The table lists 7 crystals with the fcc structure with their lattice parameter a, elastic constant C11, Poisson's ratio and elastic constant C12. We calculate all values with r2SCAN+rVV10 in VASP 6.6.1.

| crystal | a (Å) | C11 (GPa) | Poisson's ratio | C12 (GPa) |
|---|---|---|---|---|
| Au | 4.110 | 181.61 | 0.438 | 157 |
| Pt | 3.934 | 344.60 | 0.406 | 253 |
| Pd | 3.897 | 228.76 | 0.396 | 180 |
| Cu | 3.568 | 212.44 | 0.345 | 154 |
| Ni | 3.470 | 318.24 | 0.291 | 180 |
| Rh | 3.795 | 458.72 | 0.257 | 208 |
| Ir | 3.846 | 645.27 | 0.243 | 260 |

The table shows a trend. The elastic constant C11 is usually lower in crystals whose Poisson's ratio is higher. An exception is Pt against Cu. Its Poisson's ratio is higher (0.406 against 0.345), yet its elastic constant C11 is higher (344.60 GPa against 212.44 GPa). The Poisson's ratio ranges from 0.243 for Ir to 0.438 for Au.